Using the unnamed code with r2SCAN, we computed the density of states near the Fermi level, work function and mean nearest-neighbour distance for a set of 9 films that contain molybdenum, listed in the table that follows.

\begin{tabular}{lrrrrr}
\hline
crystal & crystal structure & film & DOS within 0.2 eV of the Fermi level (states/eV per atom) & work function (eV) & mean nearest-neighbour distance (Å) \\
\hline
WMoN2(110) & Pmm2 & 5.0 Å & 0.51 & 3.75 & 2.065 \\
MoC(11-20) & WC type & 4.4 Å & 0.58 & 4.24 & 2.069 \\
WMo3Si2Ge2(100) & – & 10 Å, W at the surface & 0.65 & 4.41 & 2.505 \\
WMoSi3Ge(010) & Amm2 & 6.8 Å & 0.61 & 4.28 & 2.537 \\
WMo8(100) & I4/mmm & 9.4 Å & 0.92 & 3.76 & 2.635 \\
Nb2Mo3(100) & C2/m & 13.0 Å & 0.71 & 4.00 & 2.639 \\
TiMo(010) & – & 12 Å, Ti at the surface & 1.16 & 4.64 & 2.680 \\
Ta5CoMo4(110) & P4/mmm & 6.8 Å & 0.90 & 4.76 & 2.689 \\
WMo(001) & Imma & 18.0 Å & 0.57 & 4.73 & 2.697 \\
\hline
\end{tabular}

The mean nearest-neighbour distance spans from 2.065 Å for WMoN2(110) up to 2.697 Å for WMo(001). The work function and the mean nearest-neighbour distance follow each other fairly well. A larger work function usually means a larger mean nearest-neighbour distance. Not every crystal fits, though. WMo3Si2Ge2(100) has a work function of 4.41 eV against 4.00 eV for Nb2Mo3(100), but its mean nearest-neighbour distance, at 2.505 Å, is smaller than the 2.639 Å of Nb2Mo3(100).